## Outward shift of the neighbours and maximum shift of a host atom of point defects in crystals that contain antimony

This section reports calculated values of the outward shift of the neighbours and maximum shift of a host atom for 15 point defects in crystals that contain antimony. All calculations were carried out in VASP at the PBE level.

\begin{tabular}{lrrrr}
\hline
crystal & crystal structure & defect & mean outward shift of neighbours (Å) & max. shift of a host atom (Å) \\
\hline
Ga3Sb2As & Imm2 & Sb-on-As antisite, cell of 30 atoms & 0.14 & 0.145 \\
NaSbSeS & R3m & Se-on-Na antisite, cell of 28 atoms & 0.07 & 0.361 \\
Al2GaSb3 & P3m1 & Sb-on-Ga antisite, cell of 24 atoms & 0.24 & 0.241 \\
GaInSb2 & R3m & Sb vacancy (next to 3 Ga and 1 In), cell of 27 atoms & 0.14 & 1.007 \\
InNi2SbO6 & R3 & Sb-on-Ni antisite (site 2 of 2), cell of 40 atoms & 0.09 & 0.238 \\
GeSb2Te4 & R-3m & Ge-on-Te antisite (next to 3 Sb and 3 Te), cell of 28 atoms & -0.16 & 0.415 \\
AlSb & zinc blende & Al-on-Sb antisite, cell of 32 atoms & -0.10 & 0.105 \\
Sb4Te3Se3 & Pm & Te-on-Sb antisite (site 3 of 4), cell of 30 atoms & 0.03 & 0.195 \\
Ta3Sb & Pm-3n & Ta vacancy, cell of 31 atoms & 0.00 & 0.078 \\
BaSrSb4O12 & P2/m & O vacancy (site 3 of 4), cell of 35 atoms & -0.02 & 0.219 \\
InAlSb2 & R3m & Sb vacancy (next to 1 Al and 3 In), cell of 27 atoms & -0.33 & 0.645 \\
LiMgSb & half-Heusler & Mg-on-Li antisite, cell of 48 atoms & 0.16 & 0.235 \\
Sb2Te3 & – & Te-on-Sb antisite, sheet, cell of 35 atoms & 0.00 & 0.043 \\
Ga5Sb2As3 & Cm & Ga-on-Sb antisite (site 2 of 2), cell of 30 atoms & -0.16 & 0.179 \\
GaIn3Sb3P & Pmm2 & Sb-on-P antisite, cell of 32 atoms & 0.20 & 0.232 \\
\hline
\end{tabular}

Among the entries, the Sb vacancy in GaInSb2 has the largest maximum shift of a host atom, at 1.007 Å, and the Te-on-Sb antisite in Sb2Te3 has the smallest maximum shift of a host atom, at 0.043 Å. The maximum shift of a host atom and the outward shift of the neighbours do not appear to be related in any systematic way for these crystals. Taken as a group, the 4 crystals that contain indium have a mean maximum shift of a host atom of 0.530 Å, against 0.201 Å for the rest of the table.